# Table of formation energy and lattice parameter a for crystals of space group Pm that contain nitrogen

For 10 crystals of space group Pm that contain nitrogen, WC calculations in SIESTA yield the formation energy and lattice parameter a shown in the table.

```
crystal       formation energy (eV/atom)  a (Å)
ZrHfCN                             −1.63  5.646
HfTi5C3N3                          −1.59  5.300
ZnAl6SiN8                          −1.51  5.426
Hf3Ge3N8                           −0.95  8.047
ZnGa6SiN8                          −0.81  5.529
AlGa2BP2N2                         −0.48  5.584
AlGa2InAs2N2                       −0.35  6.116
ZnIn6SiN8                          −0.28  6.196
Si3Pb3N8                           −0.05  7.868
Ge3Sn3N8                            0.03  8.303
```

Crystals with a higher formation energy mostly have a larger lattice parameter a as well. Compare AlGa2InAs2N2 and Hf3Ge3N8. The formation energy of AlGa2InAs2N2 is higher, −0.35 eV/atom against −0.95 eV/atom, yet its lattice parameter a of 6.116 Å is smaller than the 8.047 Å of Hf3Ge3N8. The 3 crystals that contain hafnium have a mean formation energy of −1.39 eV/atom, the others −0.49 eV/atom. The calculations say nothing about whether each of these crystals can be made. Some of them exist only on paper.